# Density, mean nearest-neighbour distance and band gap across crystals of space group P-4m2 that contain nitrogen, as calculated

The density, mean nearest-neighbour distance and band gap shown for these 9 crystals of space group P-4m2 that contain nitrogen are calculated values, obtained with PBE in Quantum ESPRESSO. One column stands apart: the mean atomic mass follows from the composition, not from the calculations.

\begin{tabular}{lrrrr}
\hline
crystal & mean atomic mass (u) & density (g/cm³) & mean nearest-neighbour distance (Å) & band gap (eV) \\
\hline
Pt2NCl & 109.9 & 11.6 & 2.15 & 0.0 \\
RbHfCuN2 & 71.1 & 6.2 & 2.31 & 0.2 \\
KCuPbN2 & 67.6 & 5.6 & 2.40 & 0.0 \\
AlGa2SbN4 & 43.0 & 5.5 & 2.00 & 0.0 \\
KAgPbN2 & 76.4 & 5.4 & 2.51 & 0.0 \\
B2SbN & 39.3 & 5.4 & 1.88 & 0.0 \\
ScGaN2 & 35.7 & 4.5 & 2.03 & 1.9 \\
YAlN2 & 36.0 & 4.2 & 2.04 & 0.8 \\
AlBN2 & 16.5 & 3.3 & 1.70 & 3.1 \\
\hline
\end{tabular}

In most rows, density and mean atomic mass move together: a higher density usually comes with a higher mean atomic mass. The rule does not hold for every pair. KCuPbN2 has a higher density than KAgPbN2 (5.6 g/cm³ against 5.4 g/cm³), yet a lower mean atomic mass (67.6 u against 76.4 u). The rule behind density is simple: divide the mean atomic mass by the volume per atom. Using u and Å³, then multiplying by 1.6605, gives the density in g/cm³.